Crystals of space group R3m and their calculated elastic constant C12 and transverse speed of sound

The elastic constant C12 and transverse speed of sound of 13 crystals of space group R3m were calculated with PET-OMAD-S, using UPET, and are collected in the table.

```
crystal,C12 (GPa),transverse speed of sound (km/s)
PtPbTeSe,50.5,1.154
SnPbSeS,29.8,1.878
In4BSb4As,32.5,1.903
Ge4TeSe3,24.6,2.007
InCdAsS,41.0,2.009
BeCdSeS,41.6,2.395
Mg3Zn4HgS8,47.0,2.436
CuSiAsS,61.3,2.927
GaAl3As4,42.7,2.981
Hf2TiMoN4,162.3,3.175
B5Sb4As,51.7,3.445
Al4Ga3As2P5,49.7,3.455
TiVMoC2,113.8,3.922
```

A higher transverse speed of sound generally goes with a higher elastic constant C12 in this set. InCdAsS and PtPbTeSe depart from this tendency. InCdAsS has the higher transverse speed of sound (2.009 km/s against 1.154 km/s), yet its elastic constant C12 (41.0 GPa) is lower than that of PtPbTeSe (50.5 GPa).